Below are calculated electronic permittivity and formation energy for 10 crystals of three elements. The values come from PBE+D3(BJ) calculations run in the unnamed code. No calculation is involved in the mean atomic mass. It is fixed by the formula.

```
crystal	structure	electronic relative permittivity	mean atomic mass (u)	formation energy (eV/atom)
BiAsF10	P4/m	2.315	39	-1.86
Cd3Br2Cl4	P-1	3.666	71	-1.16
Cd3Br5Cl	Cm	4.019	86	-1.09
NbS2Br2	C2/m	5.996	63	-1.04
BeIBr	Ima2	3.474	72	-0.98
W2SeS3	P3m1	12.077	90	-0.85
Al4Se3S	P3m1	6.537	47	-0.72
Au2BrCl	I4_1md	5.627	127	-0.18
Au2IBr	I4_1md	5.721	150	-0.16
TaSbC2	R3m	11.633	82	0.60
```

A higher electronic permittivity mostly goes with a higher formation energy. W2SeS3 has a higher electronic permittivity than Au2IBr, 12.077 against 5.721, but a lower formation energy, -0.85 eV/atom against -0.16 eV/atom. This runs against the trend.

Likewise, Cd3Br5Cl has a higher electronic permittivity than BeIBr (4.019 vs. 3.474) but the lower formation energy of the two (-1.09 eV/atom vs. -0.98 eV/atom). The highest electronic permittivity belongs to W2SeS3 and the lowest electronic permittivity to BiAsF10.